Crystals of four elements: calculated volume per atom and density

This entry collects volume per atom and density for 9 crystals of four elements. The values come from HSEsol+SOC calculations carried out in the unnamed plane-wave code. Unlike the other columns, the mean atomic mass is fixed by the formula and was not calculated.

```
crystal     structure  volume per atom (Å³)  mean atomic mass (u)  density (g/cm³)
CoPtSiGe       Pmn2_1                  13.5                    89            10.92
Ba3SrCaO5          Cm                  18.3                    62             5.62
TiTaNb2C4        P3m1                  12.3                    58             7.81
Ba2Sr2CaO5         Cm                  17.6                    57             5.39
BaSr3CaO5          Cm                  16.8                    52             5.15
TaNbGa2O8          P2                  10.3                    45             7.24
TiNb2GeC4        P3m1                  13.0                    44             5.68
SiGe4SnN8          Pm                  12.4                    39             5.27
Si2Ge3SnN8         Pm                  12.1                    36             4.96
```

The highest density here belongs to CoPtSiGe (10.92 g/cm³), and the lowest to Si2Ge3SnN8 (4.96 g/cm³). Crystals with a higher mean atomic mass generally have a higher density as well, though not without exception.

Ba3SrCaO5 and TaNbGa2O8 run against this trend. The mean atomic mass of Ba3SrCaO5 is higher (62 u versus 45 u), while its density is lower (5.62 g/cm³ versus 7.24 g/cm³). The volume per atom of Ba3SrCaO5 is 18.3 Å³, compared with 10.3 Å³ for TaNbGa2O8. Since density is mean atomic mass divided by volume per atom, this is why Ba3SrCaO5 is the less dense crystal even though its atoms are heavier. Although the mean atomic mass is nearly equal for TiTaNb2C4 and Ba2Sr2CaO5 (58 u against 57 u), their density differs markedly: 7.81 g/cm³ against 5.39 g/cm³.